We calculated the effective hole mass and mean nearest-neighbour distance of 13 crystals of space group R3m. The method was PBE+D3(BJ). The calculations ran in VASP. The mean atomic mass is not a result of the calculations. It follows from the formula.

| crystal | mean atomic mass (u) | hole mass (mₑ) | mean nearest-neighbour distance (Å) |
|---|---|---|---|
| Sc3InSe3S3 | 58.3 | 0.642 | 2.590 |
| CaMgPCl | 32.7 | 0.571 | 2.681 |
| SnPbAsP | 108.0 | 0.412 | 2.593 |
| LiAsNF | 28.7 | 1.460 | 1.890 |
| Al4TeSeS2 | 47.3 | 0.303 | 2.438 |
| LuAgTeSe | 122.4 | 0.230 | 2.864 |
| ScSb3Te5S | 108.0 | 0.181 | 2.910 |
| CaMgPBr | 43.8 | 0.567 | 2.727 |
| YSb3Te6 | 122.0 | 0.159 | 3.018 |
| LiYPCl | 40.6 | 1.562 | 2.643 |
| W4Se7S | 110.0 | 0.809 | 2.492 |
| SbAsTe2S | 96.8 | 0.144 | 2.831 |
| YAlO3 | 32.8 | 2.082 | 2.066 |

As a rule, a larger effective hole mass goes with a smaller mean nearest-neighbour distance in this table. Compare LiYPCl with Al4TeSeS2. LiYPCl has an effective hole mass of 1.562 mₑ, Al4TeSeS2 one of 0.303 mₑ. Still, LiYPCl has a larger mean nearest-neighbour distance, with 2.643 Å against 2.438 Å.

Calculations of this kind do not show whether all of these crystals can be made. Some of them exist only on paper.